Using Quantum ESPRESSO with PBEsol, the Fermi velocity, density of states near the Fermi level and mean nearest-neighbour distance were calculated for 6 crystals of space group I-4m2. The table below shows what came out. The column with the mean atomic mass is different from the others, because it depends only on the formula and not on any calculation.

```json
[
  {"crystal": "FeCoPt2", "mean Fermi velocity (×10⁵ m/s)": 3.11, "DOS within 0.2 eV of the Fermi level (states/eV per atom)": 0.87, "mean nearest-neighbour distance (Å)": 2.642, "mean atomic mass (u)": 126.23},
  {"crystal": "NbAl2Ir", "mean Fermi velocity (×10⁵ m/s)": 3.26, "DOS within 0.2 eV of the Fermi level (states/eV per atom)": 0.64, "mean nearest-neighbour distance (Å)": 2.720, "mean atomic mass (u)": 84.77},
  {"crystal": "NiCu2Ag", "mean Fermi velocity (×10⁵ m/s)": 5.77, "DOS within 0.2 eV of the Fermi level (states/eV per atom)": 0.48, "mean nearest-neighbour distance (Å)": 2.592, "mean atomic mass (u)": 73.41},
  {"crystal": "InSb", "mean Fermi velocity (×10⁵ m/s)": 11.99, "DOS within 0.2 eV of the Fermi level (states/eV per atom)": 0.41, "mean nearest-neighbour distance (Å)": 3.011, "mean atomic mass (u)": 118.29},
  {"crystal": "HgTe", "mean Fermi velocity (×10⁵ m/s)": 11.07, "DOS within 0.2 eV of the Fermi level (states/eV per atom)": 0.39, "mean nearest-neighbour distance (Å)": 3.036, "mean atomic mass (u)": 164.09},
  {"crystal": "GaSb", "mean Fermi velocity (×10⁵ m/s)": 12.26, "DOS within 0.2 eV of the Fermi level (states/eV per atom)": 0.38, "mean nearest-neighbour distance (Å)": 2.825, "mean atomic mass (u)": 95.74}
]
```

In this table, a larger mean nearest-neighbour distance mostly comes with a lower density of states near the Fermi level. We should read this as a tendency, since not every pair of crystals follows it. FeCoPt2 does not follow this pattern. Its mean nearest-neighbour distance of 2.642 Å is larger than the 2.592 Å of NiCu2Ag, yet its density of states near the Fermi level, 0.87 states/eV per atom, is higher than that of NiCu2Ag (0.48 states/eV per atom). Of all the crystals in the table, HgTe has the largest mean nearest-neighbour distance, at 3.036 Å, and NiCu2Ag has the smallest mean nearest-neighbour distance, at 2.592 Å.